**Maximum zone-centre phonon frequency without LO shift and mean nearest-neighbour distance computed for crystals of space group P3m1**

This table contains calculated values of maximum zone-centre phonon frequency without LO shift and mean nearest-neighbour distance for 21 crystals of space group P3m1. The calculations used PBEsol and were carried out in the unnamed code. The mean atomic mass is not a calculated result. It follows directly from the chemical formula.

\begin{tabular}{lrrr}
\hline
crystal & mean atomic mass (u) & max. phonon at Γ, no LO shift (cm⁻¹) & mean nearest-neighbour distance (Å) \\
\hline
InBSbN & 65 & 851.53 & 1.89 \\
AlB3As3N & 37 & 896.18 & 1.95 \\
ZnGeO2 & 43 & 540.39 & 1.98 \\
GaB2P3 & 31 & 751.86 & 2.02 \\
TiNb2GeC4 & 44 & 637.51 & 2.03 \\
MgCd3O4 & 53 & 555.69 & 2.10 \\
TiTaNb2C2 & 73 & 653.45 & 2.16 \\
ZrCdN2 & 58 & 638.03 & 2.18 \\
HfWMoC3 & 82 & 669.06 & 2.19 \\
Zn4As2S & 63 & 385.49 & 2.32 \\
HfTa3Al2C2 & 100 & 670.94 & 2.35 \\
Si7Ge & 34 & 496.87 & 2.36 \\
TaWMoP3 & 92 & 439.45 & 2.46 \\
ZnCd3Se4 & 90 & 219.22 & 2.56 \\
AlSb2As3 & 83 & 383.14 & 2.58 \\
AlCuIr2 & 119 & 344.63 & 2.58 \\
SiSn & 73 & 345.20 & 2.59 \\
Sc3GaAs4 & 63 & 273.43 & 2.60 \\
In3Bi2P & 132 & 278.59 & 2.73 \\
TaNbMo & 123 & 212.02 & 2.75 \\
GeSn2Pb5 & 168 & 168.41 & 2.85 \\
\hline
\end{tabular}

- On the whole, maximum zone-centre phonon frequency without LO shift decreases as mean nearest-neighbour distance increases. Entries with a larger mean nearest-neighbour distance mostly show a lower maximum zone-centre phonon frequency without LO shift.
- The tendency does not hold for HfTa3Al2C2 compared with ZnGeO2. Although the mean nearest-neighbour distance of HfTa3Al2C2 is larger (2.35 Å against 1.98 Å), its maximum zone-centre phonon frequency without LO shift, 670.94 cm⁻¹, is higher than the 540.39 cm⁻¹ of ZnGeO2.
- The largest mean nearest-neighbour distance in the table belongs to GeSn2Pb5 (2.85 Å), the smallest to InBSbN (1.89 Å).
- The mean nearest-neighbour distance is almost equal for AlB3As3N (1.95 Å) and ZnGeO2 (1.98 Å). The maximum zone-centre phonon frequency without LO shift, however, differs clearly: 896.18 cm⁻¹ against 540.39 cm⁻¹.